Listed here are 9 crystals of space group R3m together with their mean nearest-neighbour distance, elastic constant C33, band gap and elastic constant C13, each value having been calculated at the PBEsol level in VASP. With PBEsol, band gaps typically come out smaller than measured.

| crystal | mean nearest-neighbour distance (Å) | C33 (GPa) | band gap (eV) | C13 (GPa) |
|---|---|---|---|---|
| Zn2AsI | 2.468 | 32 | 0.28 | 9.39 |
| Hg5Se4S | 2.626 | 84 | 0.00 | 37.88 |
| MgCd3SeS3 | 2.495 | 92 | 1.35 | 41.58 |
| GaIn4As4P | 2.548 | 115 | 0.00 | 33.60 |
| Zn3CdSeS3 | 2.371 | 120 | 1.43 | 44.28 |
| Al3GaBiAs3 | 2.490 | 121 | 0.00 | 32.12 |
| Ga5Sb2As2P | 2.464 | 128 | 0.00 | 31.04 |
| ZnGeN2 | 1.873 | 318 | 0.00 | 83.79 |
| TaMoN | 2.135 | 464 | 0.00 | 248.82 |

A larger mean nearest-neighbour distance is usually accompanied by a lower elastic constant C33 in this table. Not every crystal fits. GaIn4As4P has a larger mean nearest-neighbour distance than Zn2AsI (2.548 Å against 2.468 Å), but a higher elastic constant C33 (115 GPa against 32 GPa). Among the crystals in the table, TaMoN has the highest elastic constant C33, at 464 GPa, while Zn2AsI has the lowest, at 32 GPa. The 4 crystals that contain arsenic have a mean elastic constant C33 of 99 GPa, compared with 216 GPa for the others.